Table of density and volume per atom for crystals that contain lanthanum

The table lists the density and volume per atom of 20 crystals that contain lanthanum, calculated with PBE+D3(BJ) in CP2K. Values of the mean atomic mass were obtained from the formula, not from the calculations.

```
crystal   structure  density (g/cm³)  volume per atom (Å³)  mean atomic mass (u)
NaLaBiI      P4/mmm             5.94                34.810                 124.4
La5Pb3     P6_3/mcm             7.92                34.488                 164.5
RbLaAsCl        R3m             4.16                33.442                  83.7
LaBr2      P6_3/mmc             5.04                32.835                  99.6
La4Te3S3        R3m             5.27                32.590                 103.5
LaBi2          Cmce             9.48                32.524                 185.6
La5Sb3     P6_3/mcm             6.82                32.237                 132.5
LaTe3          Cmcm             6.83                31.701                 130.4
LaMg      CsCl type             4.43                30.613                  81.6
RbLaS2         R-3m             3.97                30.133                  72.1
LaP       rock salt             5.23                26.994                  84.9
LaAl2          Cmmm             4.66                22.898                  64.3
LaBiS2O      P4/nmm             6.25                22.730                  85.6
CsLaNF          R3m             5.59                22.644                  76.2
LaAl2Ge2      P-3m1             5.06                22.203                  67.6
LaAgO2         R-3m             5.91                19.581                  69.7
LaCuO2         R-3m             5.33                18.256                  58.6
LaCuSeO      P4/nmm             6.92                17.855                  74.4
NaLaO2         R-3m             5.02                16.019                  48.5
LaAlO3         R-3c             6.48                10.961                  42.8
```

Crystals with a higher mean atomic mass tend to have a larger volume per atom, although not without exception. One deviation concerns LaTe3 and RbLaAsCl: with 130.4 u against 83.7 u, LaTe3 has the higher mean atomic mass, yet its volume per atom, 31.701 Å³, is smaller than the 33.442 Å³ of RbLaAsCl. With 34.810 Å³, the volume per atom of NaLaBiI is the largest in the set. With 10.961 Å³, that of LaAlO3 is the smallest.